# Distance to the site's neighbours and maximum gap near the Fermi level across iodine-doped crystals

For 7 iodine-doped crystals, distance to the site's neighbours and maximum gap near the Fermi level were calculated with PBEsol, using VASP. The results are tabulated below.

| crystal | crystal structure | defect | mean distance to neighbours (Å) | max. gap near the Fermi level (eV) |
|---|---|---|---|---|
| Cd2TeSe | R3m | I-doped, cell of 28 atoms | 3.045 | 0.23 |
| CdSe | zinc blende | I-doped, cell of 32 atoms | 2.999 | 0.47 |
| Zn2TeS | P3m1 | I-doped, cell of 32 atoms | 2.797 | 0.48 |
| AgGaS2 | I-42d | I-doped, cell of 32 atoms | 2.834 | 0.80 |
| Sc2GeTe4 | – | I-doped, sheet, cell of 28 atoms | 3.101 | 0.84 |
| LiInAsCl | R3m | I-doped, cell of 28 atoms | 2.858 | 0.85 |
| HfS2 | – | I-doped, sheet, cell of 36 atoms | 2.987 | 1.09 |

Within these crystals, distance to the site's neighbours says little about maximum gap near the Fermi level. Averaged over the 3 crystals that contain tellurium, maximum gap near the Fermi level is 0.52 eV. Over the remaining crystals it is 0.80 eV.

Maximum gap near the Fermi level ranges from 0.23 eV for I-doped Cd2TeSe to 1.09 eV for I-doped HfS2. The distance to the site's neighbours of I-doped CdSe and I-doped HfS2 is almost equal, 2.999 Å and 2.987 Å. Their maximum gap near the Fermi level differs clearly: 0.47 eV against 1.09 eV.